# Table of density and elastic constant C13 for crystals of space group P-62m

Calculated density and elastic constant C13 (method r2SCAN, code unnamed) are tabulated for 6 crystals of space group P-62m.

| crystal | density (g/cm³) | C13 (GPa) |
|---|---|---|
| YAgGe | 7.218 | 61 |
| Zr12MnNiTe4 | 7.462 | 81 |
| Fe6Ge2C | 8.174 | 141 |
| Ta2VN3 | 11.653 | 165 |
| TaC | 13.224 | 199 |
| Ta2WN3 | 14.521 | 210 |

Sorting by density gives the same order as sorting by elastic constant C13, for every crystal in the table. Of all entries, the elastic constant C13 is highest for Ta2WN3, at 210 GPa, and lowest for YAgGe, at 61 GPa. Crystals that contain tantalum, 3 in total, average 191 GPa in elastic constant C13. The remaining crystals average 94 GPa.